Values of change in volume per atom and distance to the site's neighbours for 11 point defects in crystals that contain selenium are given below. They were computed with the unnamed plane-wave code using PBEsol.

```
crystal       crystal structure                      defect  change in volume (%)  mean distance to neighbours (Å)
LuTlSe2                    R-3m                       25% P                  -5.0                             2.75
PbSe                  rock salt  Mo-doped, cell of 32 atoms                  -1.9                             2.67
Ge4Sn2Te3Se3                 Cm  Ga-doped, cell of 36 atoms                  -1.7                             2.95
InCuSe2                   I-42d  Te-doped, cell of 32 atoms                   0.8                             2.85
Ga2CuAsSe2                I-4m2  Cl-doped, cell of 30 atoms                   1.1                             2.58
SnSe                  rock salt                      25% Bi                   1.4                             2.99
In2Cu2SeS3                   C2  Zn-doped, cell of 32 atoms                   1.6                             2.37
Ga2AgAsSe2                I-4m2  Sn-doped, cell of 30 atoms                   2.1                             2.69
Cu3AsSe4                  I-42m                    6.67% Cd                   2.1                             2.62
Cd10Se9S                     Cm   I-doped, cell of 40 atoms                   2.2                             2.97
Zn2GaAgSe4                I-42m  Pb-doped, cell of 32 atoms                   2.9                             2.76
```

The values of distance to the site's neighbours give no clear indication of change in volume per atom here. Change in volume per atom: maximum 2.9 % for Pb-doped Zn2GaAgSe4, minimum -5.0 % for LuTlSe2 with 25% P.